We calculated the elastic constant C13 and volume per atom of 12 crystals that contain oxygen with MACE-MPA-0, using MACE 0.3.16, and the results are listed below.

| crystal | structure | C13 (GPa) | volume per atom (Å³) |
|---|---|---|---|
| ZrRuSn2O6 | R3m | 80 | 14.101 |
| CaGdCuO4 | I4mm | 131 | 12.190 |
| KScNb2O6 | P4/mmm | 95 | 13.006 |
| LuSiO | R-3m | 82 | 16.144 |
| SrCaO2 | P-3m1 | 24 | 15.916 |
| Li7AgO4 | R-3m | 22 | 13.494 |
| Na3AgO2 | R-3m | 25 | 20.628 |
| MgZn4CdO6 | R3 | 84 | 13.027 |
| ZrSiO4 | I-4m2 | 153 | 11.811 |
| La4P2O3 | P-6m2 | 63 | 21.774 |
| CaAl2PbO6 | P4/mmm | 91 | 11.044 |
| BaSrOsO4 | I4mm | 83 | 14.787 |

The largest volume per atom in the table belongs to La4P2O3 (21.774 Å³). The smallest volume per atom belongs to CaAl2PbO6 (11.044 Å³). Crystals with a higher elastic constant C13 tend to have a smaller volume per atom, though not in every case.

An example that breaks the pattern: LuSiO (elastic constant C13 82 GPa, volume per atom 16.144 Å³) and Li7AgO4 (elastic constant C13 22 GPa, volume per atom 13.494 Å³). Although the elastic constant C13 of LuSiO is higher, its volume per atom is larger. CaGdCuO4 is also an exception when compared with CaAl2PbO6. Its elastic constant C13 is higher, 131 GPa compared with 91 GPa, while its volume per atom is larger, 12.190 Å³ compared with 11.044 Å³.